### Change in volume per atom and distance to the site's neighbours in a set of point defects in crystals that contain bismuth

Calculations with SevenNet-0, run in SevenNet 0.13.0, provide the change in volume per atom and distance to the site's neighbours of the 17 point defects in crystals that contain bismuth listed below.

```
crystal    crystal structure                                                               defect  change in volume (%)  mean distance to neighbours (Å)
Y2BiO2                I4/mmm  F-doped, −0.75% biaxial strain in the (001) plane, cell of 25 atoms                -1.586                            2.351
Bi2SeO2               I4/mmm                                           Hf-doped, cell of 25 atoms                -2.218                            2.078
Li2BiAsO6                 R3                                           Sn-doped, cell of 40 atoms                 2.118                            2.109
FeBi2                 I4/mcm                                           Cd-doped, cell of 24 atoms                -1.633                            3.334
NaBiS2                  R-3m                                           As-doped, cell of 28 atoms                 0.960                            2.948
ScFeBi2O6                 R3                                                             4.17% Cl                12.300                            2.921
Bi2SiO5               Cmc2_1                                           Ge-doped, cell of 32 atoms                 1.321                            1.775
BiSeO                 I4/mmm                                            P-doped, cell of 30 atoms                 3.560                            2.666
LiPb2BiO6                 R3                                           Ta-doped, cell of 30 atoms                 0.585                            2.022
TaBiO4                   P-1                                           Zr-doped, cell of 24 atoms                 0.289                            2.129
Zn2BiSbO6                R-3                                            F-doped, cell of 30 atoms                 1.685                            2.185
AgBiTe2                 R-3m                                            P-doped, cell of 28 atoms                -1.022                            2.734
Li2NbBiO6                 R3                                           Ti-doped, cell of 40 atoms                -1.072                            2.008
NaBiSeS                  R3m                                           Zn-doped, cell of 28 atoms                 0.739                            2.849
Bi                      R-3m                                                             6.25% Sb                -0.670                            3.268
Ba2TaBiO6                R-3                                            W-doped, cell of 40 atoms                 0.041                            1.985
CuBiTeO               P4/nmm                                            F-doped, cell of 32 atoms                 0.775                            2.533
```

- The distance to the site's neighbours is largest for Cd-doped FeBi2, with 3.334 Å, and smallest for Ge-doped Bi2SiO5, with 1.775 Å.
- No clear relation between the change in volume per atom and the distance to the site's neighbours appears in this table.
- Those 12 crystals in the table that contain oxygen average 2.230 Å in distance to the site's neighbours, while the others average 3.027 Å.